For this table we calculated the density of states near the Fermi level and degree of spin polarisation near the Fermi level of 12 crystals that contain manganese, using PBEsol as implemented in FLEUR. The geometries going into these calculations come from a prior relaxation with LDA. Keep in mind that the mean atomic mass comes from the chemical formula, not from the calculations.

| crystal | DOS within 0.2 eV of the Fermi level (states/eV per atom) | mean atomic mass (u) | degree of spin polarisation (%) |
|---|---|---|---|
| VMnO4 (Cmmm) | 0.482 | 28.31 | 36.15 |
| VMnS4 (Cmmm) | 0.732 | 39.02 | 17.77 |
| MnCr3Si4 (R3) | 1.004 | 40.41 | 9.47 |
| MnNiP (P-62m) | 0.597 | 48.20 | 62.32 |
| TiMn2AuO4 (Pmmm) | 0.213 | 52.34 | 64.19 |
| Mn6ZnAgN2 (P4/mmm) | 0.805 | 53.09 | 21.45 |
| Mn2FeAuO4 (Pmmm) | 0.768 | 53.34 | 45.37 |
| MnFe2Ni3 (P4/mmm) | 1.047 | 57.12 | 7.75 |
| MnCrGa2 (Heusler) | 0.645 | 61.59 | 55.25 |
| Mn2Co4GeSb (R-3m) | 0.411 | 67.50 | 18.90 |
| MnFe2Ni2Pd3 (Pmmm) | 0.940 | 75.41 | 3.93 |
| Mn2FePd3 (Cmmm) | 0.929 | 80.83 | 40.10 |

On the whole, density of states near the Fermi level and degree of spin polarisation near the Fermi level move in opposite directions here: a higher density of states near the Fermi level usually comes with a lower degree of spin polarisation near the Fermi level. An example that goes the other way: the density of states near the Fermi level of Mn2FeAuO4 (0.768 states/eV per atom) is higher than that of Mn2Co4GeSb (0.411 states/eV per atom), and still Mn2FeAuO4 has a higher degree of spin polarisation near the Fermi level, 45.37 % compared with 18.90 %. Although MnFe2Ni2Pd3 and Mn2FePd3 match closely in density of states near the Fermi level, at 0.940 states/eV per atom and 0.929 states/eV per atom, they differ clearly in degree of spin polarisation near the Fermi level, at 3.93 % and 40.10 %. Of the crystals in the table, 4 contain iron. Their mean density of states near the Fermi level is 0.921 states/eV per atom, while the rest average 0.611 states/eV per atom. Among the crystals in the table, MnFe2Ni3 has the highest density of states near the Fermi level at 1.047 states/eV per atom, and TiMn2AuO4 has the lowest at 0.213 states/eV per atom.